## On the mean nearest-neighbour distance, maximum zone-centre phonon frequency without LO shift, density and minimum optical phonon frequency of crystals that contain selenium

For 10 crystals that contain selenium, the table gives the mean nearest-neighbour distance, maximum zone-centre phonon frequency without LO shift, density and minimum optical phonon frequency as calculated with PBEsol in the unnamed code.

| crystal | structure | mean nearest-neighbour distance (Å) | max. phonon at Γ, no LO shift (cm⁻¹) | density (g/cm³) | min. optical phonon at Γ (cm⁻¹) |
|---|---|---|---|---|---|
| ZnHgSeS | R3m | 2.402 | 294.46 | 6.585 | 35.31 |
| Mg4As2Se | P-6m2 | 2.539 | 425.70 | 2.857 | 29.47 |
| CdPd5Se | P4/mmm | 2.591 | 219.91 | 10.767 | 87.77 |
| GaInSe3 | R32 | 2.611 | 214.17 | 6.000 | 45.62 |
| HfSnSe4 | Imma | 2.676 | 219.51 | 6.594 | 12.99 |
| AgAuSe | P6_3/mmc | 2.740 | 93.53 | 11.210 | −44.27 |
| Zn4TeSe2S | Pm | 2.405 | 301.98 | 5.268 | 44.18 |
| MgPbSeS | P4/mmm | 2.832 | 191.52 | 5.982 | −116.06 |
| Al3AgAs2Se2 | P-4m2 | 2.459 | 392.41 | 4.387 | 35.71 |
| ZnHgSeS | Pmm2 | 2.422 | 270.13 | 6.610 | 34.59 |

As a tendency, the maximum zone-centre phonon frequency without LO shift is lower in those crystals whose density is higher. ZnHgSeS (Pmm2) and MgPbSeS depart from this pattern. The density is higher for ZnHgSeS (Pmm2) (6.610 g/cm³) than for MgPbSeS (5.982 g/cm³), yet the maximum zone-centre phonon frequency without LO shift of ZnHgSeS (Pmm2), at 270.13 cm⁻¹, is higher than the 191.52 cm⁻¹ found for MgPbSeS.

Frequencies listed with a minus sign are imaginary. A structure with an imaginary mode is not stable in this form.